### Calculated distance to the site's neighbours and change in volume per atom of silicon-doped crystals

The table gives calculated values for 14 silicon-doped crystals. It shows the distance to the site's neighbours and change in volume per atom. We used MACE-MPA-0 in MACE for all of them.

```
crystal	crystal structure	defect	mean distance to neighbours (Å)	change in volume (%)
GaInCu2O4	P-3m1	Si-doped, cell of 32 atoms	1.843	-4.8
InN	zinc blende	Si-doped, cell of 32 atoms	1.806	-3.6
LiIO3	P6_3	Si-doped, cell of 30 atoms	1.586	-2.2
Ga2MoO6	P4_2/mnm	Si-doped, cell of 36 atoms	1.841	-1.8
YScGaN3	P3m1	Si-doped, cell of 24 atoms	2.068	-1.5
Mn2GaCo	F-43m	Si-doped, cell of 32 atoms	2.433	-1.2
AlGa2P3	C222	Si-doped, cell of 24 atoms	2.301	-1.1
Al4RuMo	Cmmm	Si-doped, cell of 36 atoms	2.822	-0.7
CrAl3O6	R3	Si-doped, cell of 40 atoms	1.838	-0.2
Al2PN	P3m1	Si-doped, cell of 36 atoms	2.368	-0.1
YAs	rock salt	Si-doped, cell of 32 atoms	2.918	0.1
Al5InP6	C222	Si-doped, cell of 24 atoms	2.444	0.9
Ta2Nb3CN4	P3m1	Si-doped, cell of 40 atoms	2.401	2.2
Sc3InN4	P4/mmm	Si-doped, −2.4% biaxial strain in the (001) plane, cell of 32 atoms	2.516	5.5
```

The change in volume per atom is largest for Si-doped Sc3InN4, at 5.5 %. It is smallest for Si-doped GaInCu2O4, at -4.8 %. The distance to the site's neighbours and the change in volume per atom tend to rise together. A crystal with a larger distance to the site's neighbours usually has a larger change in volume per atom too. Si-doped Al4RuMo and Si-doped Ta2Nb3CN4 go against this trend. The distance to the site's neighbours of Si-doped Al4RuMo is larger (2.822 Å against 2.401 Å). But its change in volume per atom is smaller (-0.7 % against 2.2 %). The mean change in volume per atom is -2.2 % for the 4 crystals that contain oxygen. It is 0.1 % for the other crystals.